## Calculated band gaps for crystals that contain rubidium

For 15 crystals that contain rubidium the band gaps were computed with HSE06@PBE, using GPAW, and the results are listed below. The atomic positions and cell shapes were taken from a prior r2SCAN relaxation. Keep in mind that the average atomic mass is simply worked out from the formula and involves no calculation of the crystal.

```
crystal             structure  band gap (eV)  mean atomic mass (u)
Rb2PtSi2                P-3m1            0.4                 84.44
Rb2Au2ICl5                 P1            1.0                 86.90
CsRbPdBr5Cl              Imm2            1.5                 84.42
Rb2PtC2                 P-3m1            1.9                 78.01
Rb2AgBiBr6              Fm-3m            2.1                 96.72
RbPbCl3      cubic perovskite            2.6                 79.80
RbCdI3                 P6_3mc            2.8                115.72
RbInBr4                P2_1/c            2.9                 86.65
Rb2PtCl6                Fm-3m            3.2                 64.30
RbHf2GaO6              P4/mmm            3.3                 60.82
CsRbO2                   Imm2            3.4                 62.59
RbO                     P-62m            3.9                 50.73
Rb2IBrO6                  R3m            4.6                 47.37
RbZn2BO3F2                R32            5.5                 34.78
Rb2GeF6                 Fm-3m            8.7                 39.73
```

In most cases, a crystal whose band gap is larger has a mean atomic mass that is lower. RbCdI3 goes against this. Its band gap is larger than that of Rb2PtSi2 (2.8 eV against 0.4 eV), yet its mean atomic mass is higher (115.72 u against 84.44 u). At the top end of the band gap column sits Rb2GeF6 with 8.7 eV. At the bottom end sits Rb2PtSi2 with 0.4 eV.